# Volume per atom, density and formation energy of crystals of space group P-6m2

We calculated the volume per atom, density and formation energy of 9 crystals of space group P-6m2 with PBE, using SIESTA, and the results are collected in the following table.

```
crystal	volume per atom (Å³)	density (g/cm³)	formation energy (eV/atom)
Na8Li3InPb4	29.864	4.0	-0.1366
Na8InHg3Pb4	29.169	6.2	-0.2577
Zr2Pb2P3Cl3	23.405	5.6	-0.7073
LiMg7	22.280	1.6	-0.0186
Cd2Ni6HgPb3	18.330	10.6	0.0933
HfTiGe2	18.024	8.6	-0.3766
HfMoN2	11.000	11.4	-1.1193
HfNb5N6	10.966	9.2	-1.4130
TaNb5N6	10.766	9.4	-1.3511
```

Crystals with a higher formation energy tend to have a larger volume per atom as well. Not all crystals follow this pattern. The formation energy is higher for Cd2Ni6HgPb3 (0.0933 eV/atom) than for Na8InHg3Pb4 (−0.2577 eV/atom), whereas the volume per atom of Cd2Ni6HgPb3 (18.330 Å³) is smaller than that of Na8InHg3Pb4 (29.169 Å³). Volumes obtained with PBE tend to exceed measured ones slightly, so the corresponding densities are expected to be somewhat low.